Below you find the elastic constant C12, formation energy, Young's modulus and elastic constant C11 for 10 crystals that contain palladium. The numbers are calculated values. We used SevenNet-0 in SevenNet.

<table>
<tr><th>crystal</th><th>structure</th><th>C12 (GPa)</th><th>formation energy (eV/atom)</th><th>Young's modulus (GPa)</th><th>C11 (GPa)</th></tr>
<tr><td>MnCo9PdPt</td><td>P3m1</td><td>140</td><td>0.0136</td><td>137.01</td><td>267</td></tr>
<tr><td>Mn2Fe3Ni4Pd</td><td>P4mm</td><td>61</td><td>0.0433</td><td>148.40</td><td>193</td></tr>
<tr><td>YbPd5</td><td>P6/mmm</td><td>91</td><td>−0.4358</td><td>113.31</td><td>168</td></tr>
<tr><td>InAuPdSn</td><td>P3m1</td><td>76</td><td>−0.3835</td><td>32.64</td><td>86</td></tr>
<tr><td>Co3Pd</td><td>P-6m2</td><td>158</td><td>0.0619</td><td>158.83</td><td>261</td></tr>
<tr><td>Zr6ZnPd</td><td>Pm-3</td><td>85</td><td>−0.1903</td><td>45.77</td><td>125</td></tr>
<tr><td>CoPdW8Si2</td><td>P422</td><td>269</td><td>−0.0700</td><td>166.95</td><td>344</td></tr>
<tr><td>ThPd2Ge2</td><td>I4/mmm</td><td>90</td><td>−0.8223</td><td>54.27</td><td>157</td></tr>
<tr><td>Pd6Si2Ge</td><td>P-6</td><td>148</td><td>−0.6423</td><td>71.56</td><td>196</td></tr>
<tr><td>FePd</td><td>NiAs type</td><td>88</td><td>−0.0590</td><td>126.40</td><td>153</td></tr>
</table>

Of all crystals here, Co3Pd has the highest formation energy: 0.0619 eV/atom. ThPd2Ge2 has the lowest formation energy: −0.8223 eV/atom. In most cases a higher Young's modulus goes with a higher formation energy. Take YbPd5 and Zr6ZnPd. The Young's modulus of YbPd5 is higher, 113.31 GPa against 45.77 GPa. But its formation energy is lower, −0.4358 eV/atom against −0.1903 eV/atom. Among the crystals that contain cobalt, 3 in all, the mean formation energy is 0.0018 eV/atom. Among the others it is −0.3557 eV/atom.